### Calculated minimum direct gaps for crystals with the half-Heusler structure

We calculated minimum direct gaps for 8 crystals with the half-Heusler structure. The method was HSE06 and the program was the unnamed code. The results are collected in the table below. Before these calculations, each structure had been relaxed with PBEsol. The mean atomic mass is not a calculated result. It follows directly from the formula of each crystal.

| crystal | minimum direct gap (eV) | mean atomic mass (u) |
|---|---|---|
| TiPtGe | 2.59 | 105 |
| CeSO | 2.48 | 63 |
| CeSeO | 2.18 | 78 |
| TiNiGe | 1.85 | 60 |
| LuNiSb | 1.67 | 118 |
| CeTeO | 1.61 | 95 |
| HfNiSi | 1.60 | 88 |
| TiNiSn | 1.60 | 75 |

Put the minimum direct gap column next to the mean atomic mass column and no pattern appears. In this set there is no clear link between them. The 4 crystals that contain nickel have a mean minimum direct gap of 1.68 eV. For the rest, the mean is 2.21 eV.